## Elastic constant C33, shear modulus and longitudinal speed of sound of crystals of space group P6_222

The table below lists the elastic constant C33, shear modulus and longitudinal speed of sound of 7 crystals of space group P6_222, calculated with MACE-MPA-0 in MACE.

```json
[
  {"crystal": "MoPb2", "C33 (GPa)": 167, "shear modulus (GPa)": 30.9, "longitudinal speed of sound (km/s)": 2.995},
  {"crystal": "MoSn2", "C33 (GPa)": 235, "shear modulus (GPa)": 50.1, "longitudinal speed of sound (km/s)": 4.157},
  {"crystal": "CaTeO4", "C33 (GPa)": 99, "shear modulus (GPa)": 17.2, "longitudinal speed of sound (km/s)": 4.732},
  {"crystal": "VGa2", "C33 (GPa)": 253, "shear modulus (GPa)": 43.3, "longitudinal speed of sound (km/s)": 5.083},
  {"crystal": "NbSi2", "C33 (GPa)": 475, "shear modulus (GPa)": 135.0, "longitudinal speed of sound (km/s)": 8.525},
  {"crystal": "MoSi2", "C33 (GPa)": 500, "shear modulus (GPa)": 173.8, "longitudinal speed of sound (km/s)": 8.880},
  {"crystal": "VSi2", "C33 (GPa)": 467, "shear modulus (GPa)": 148.8, "longitudinal speed of sound (km/s)": 9.492}
]
```

On the whole, shear modulus increases along with elastic constant C33: where the elastic constant C33 is higher, the shear modulus is usually higher too. Exceptions exist, such as VGa2 compared with MoSn2. The elastic constant C33 of VGa2 (253 GPa) is higher than that of MoSn2 (235 GPa), but its shear modulus (43.3 GPa) is lower than 50.1 GPa. The 3 crystals that contain silicon have a mean elastic constant C33 of 481 GPa. For the remaining crystals it is 188 GPa. The lowest elastic constant C33 is obtained for CaTeO4 (99 GPa) and the highest elastic constant C33 for MoSi2 (500 GPa).